This section turns to 11 crystals that contain molybdenum, whose density, density of states near the Fermi level, formation energy and mean nearest-neighbour distance were computed with PBEsol as implemented in SIESTA 5.4.2 and are listed in the table that follows.

| crystal | structure | density (g/cm³) | DOS within 0.2 eV of the Fermi level (states/eV per atom) | formation energy (eV/atom) | mean nearest-neighbour distance (Å) |
|---|---|---|---|---|---|
| Mg2MoAs2F | P-6m2 | 4.636 | 0.30 | -0.8818 | 2.2338 |
| MoPbS4 | Cmmm | 5.020 | 0.57 | -0.3082 | 2.4230 |
| Ti3MoSi4 | Pmmm | 5.143 | 0.60 | -0.5284 | 2.5620 |
| MoSiC2 | P-4m2 | 5.221 | 0.67 | 0.4114 | 1.9452 |
| TiMoN | Pmn2_1 | 7.373 | 0.53 | -1.1921 | 2.0570 |
| Ti3Cu5Mo2 | P3m1 | 7.852 | 0.95 | 0.1772 | 2.6088 |
| NbMo3 | P2/m | 9.955 | 0.50 | -0.0745 | 2.7330 |
| TiTaMo2 | Heusler | 10.964 | 1.16 | -0.1272 | 2.7454 |
| AlWMo | I4mm | 11.047 | 0.77 | -0.0533 | 2.6764 |
| HfMo | Cmmm | 12.855 | 1.03 | 0.0782 | 2.7614 |
| RuWMo2 | Heusler | 13.085 | 1.26 | 0.1921 | 2.6985 |

The density and the mean nearest-neighbour distance broadly move together in this set, so that crystals with a higher density mostly show a larger mean nearest-neighbour distance as well. An exception can be seen in MoSiC2 compared with Mg2MoAs2F, since MoSiC2 has a higher density (5.221 g/cm³ as opposed to 4.636 g/cm³) but a smaller mean nearest-neighbour distance (1.9452 Å as opposed to 2.2338 Å). The comparison of TiMoN with MoPbS4 gives a further exception. Here the higher density belongs to TiMoN (7.373 g/cm³, against 5.020 g/cm³ for MoPbS4), while the mean nearest-neighbour distance of TiMoN, at 2.0570 Å, is smaller than the 2.4230 Å found for MoPbS4.